Calculated longitudinal speed of sound and Young's modulus of crystals of three elements

This table lists the longitudinal speed of sound and Young's modulus of 7 crystals of three elements, calculated with PBEsol in Quantum ESPRESSO.

```json
[
  {"crystal": "Ca3AsBr3", "structure": "Pm-3m", "longitudinal speed of sound (km/s)": 4.43, "Young's modulus (GPa)": 61},
  {"crystal": "GaInP2", "structure": "P-4m2", "longitudinal speed of sound (km/s)": 5.38, "Young's modulus (GPa)": 103},
  {"crystal": "PbSb2O6", "structure": "P-31m", "longitudinal speed of sound (km/s)": 4.85, "Young's modulus (GPa)": 118},
  {"crystal": "GaAuO2", "structure": "R-3m", "longitudinal speed of sound (km/s)": 4.95, "Young's modulus (GPa)": 157},
  {"crystal": "Al2GaN3", "structure": "P3m1", "longitudinal speed of sound (km/s)": 9.10, "Young's modulus (GPa)": 287},
  {"crystal": "Y2ScN3", "structure": "Immm", "longitudinal speed of sound (km/s)": 8.08, "Young's modulus (GPa)": 323},
  {"crystal": "TaSiC2", "structure": "R-3m", "longitudinal speed of sound (km/s)": 7.35, "Young's modulus (GPa)": 458}
]
```

There is a general tendency here: the longitudinal speed of sound is mostly higher where the Young's modulus is higher. TaSiC2 and Al2GaN3 go against the trend. With 458 GPa against 287 GPa, TaSiC2 has the higher Young's modulus, yet its longitudinal speed of sound of 7.35 km/s is lower than the 9.10 km/s of Al2GaN3. Among these, Al2GaN3 has the highest longitudinal speed of sound (9.10 km/s) and Ca3AsBr3 has the lowest longitudinal speed of sound (4.43 km/s).